In this exercise we look at 13 crystals of four elements. Their lattice thermal conductivity at 300 K, effective hole mass and density were calculated with r2SCAN, using the unnamed code, and are listed in the table.

<table>
<tr><th>crystal</th><th>structure</th><th>lattice thermal conductivity at 300 K (W/(m K))</th><th>hole mass (mₑ)</th><th>density (g/cm³)</th></tr>
<tr><td>Y2Sc2InN5</td><td>C2/m</td><td>6</td><td>0.604</td><td>5.791</td></tr>
<tr><td>GaCd2AgSe4</td><td>I-42m</td><td>2</td><td>0.277</td><td>5.556</td></tr>
<tr><td>BeCd5Te4Se2</td><td>P3m1</td><td>3</td><td>0.307</td><td>5.540</td></tr>
<tr><td>CdAg2SiSe4</td><td>I-42m</td><td>1</td><td>0.751</td><td>5.425</td></tr>
<tr><td>MgCu2GeTe4</td><td>I-42m</td><td>7</td><td>0.159</td><td>5.359</td></tr>
<tr><td>Sc3AlInN5</td><td>R3m</td><td>9</td><td>0.661</td><td>5.228</td></tr>
<tr><td>Al3Ga3Sb5As</td><td>P3m1</td><td>24</td><td>0.153</td><td>4.807</td></tr>
<tr><td>AlIn2As2P</td><td>Cm</td><td>20</td><td>0.180</td><td>4.742</td></tr>
<tr><td>MgAg2SnS4</td><td>I-42m</td><td>1</td><td>0.472</td><td>4.231</td></tr>
<tr><td>AlGa3InP5</td><td>R3m</td><td>36</td><td>0.309</td><td>3.931</td></tr>
<tr><td>Al2GaIn2P5</td><td>R3m</td><td>33</td><td>0.292</td><td>3.753</td></tr>
<tr><td>Al6SbAs4P</td><td>P3m1</td><td>39</td><td>0.298</td><td>3.619</td></tr>
<tr><td>Mg2ZnCdS4</td><td>P3m1</td><td>10</td><td>0.644</td><td>3.262</td></tr>
</table>

Grouping the crystals helps here: the 4 that contain phosphorus have a mean lattice thermal conductivity at 300 K of 32 W/(m K), the rest a mean of 7 W/(m K). On the whole, the density is lower where the lattice thermal conductivity at 300 K is higher.

MgCu2GeTe4 goes against this tendency. Its lattice thermal conductivity at 300 K is higher than that of MgAg2SnS4 (7 W/(m K) against 1 W/(m K)), yet its density, 5.359 g/cm³, is higher than the 4.231 g/cm³ of MgAg2SnS4. Another case to look at is Y2Sc2InN5 compared with CdAg2SiSe4. Although Y2Sc2InN5 has the higher lattice thermal conductivity at 300 K of the two, at 6 W/(m K) against 1 W/(m K), its density is higher: 5.791 g/cm³ for Y2Sc2InN5, 5.425 g/cm³ for CdAg2SiSe4.